### Comparison of single layers by calculated ionisation energy, band gap and electron affinity

Listed below are the ionisation energy, band gap and electron affinity of 6 single layers, as calculated with rev-vdW-DF2 in CP2K. The calculations were carried out on structures that had already been relaxed with PBEsol.

| crystal | ionisation energy (eV) | band gap (eV) | electron affinity (eV) |
|---|---|---|---|
| Bi2PICl2 | 5.17 | 1.233 | 3.934 |
| Sc2PICl2 | 4.88 | 0.973 | 3.906 |
| PtSnSe2S2 | 5.64 | 0.811 | 4.830 |
| HfSe2 | 5.60 | 0.565 | 5.035 |
| Al2PBr | 5.09 | 0.530 | 4.565 |
| ZrSe2 | 5.63 | 0.377 | 5.253 |

The band gap is largest for Bi2PICl2 (1.233 eV) and smallest for ZrSe2 (0.377 eV). In most cases, the electron affinity is smaller where the band gap is larger. The tendency does not hold for Bi2PICl2 and Sc2PICl2. With a band gap of 1.233 eV, Bi2PICl2 exceeds Sc2PICl2 (0.973 eV), but its electron affinity, 3.934 eV, is larger than that of Sc2PICl2, 3.906 eV. When the table is divided into the 3 crystals that contain selenium and the others, mean band gaps of 0.584 eV and 0.912 eV are found, respectively.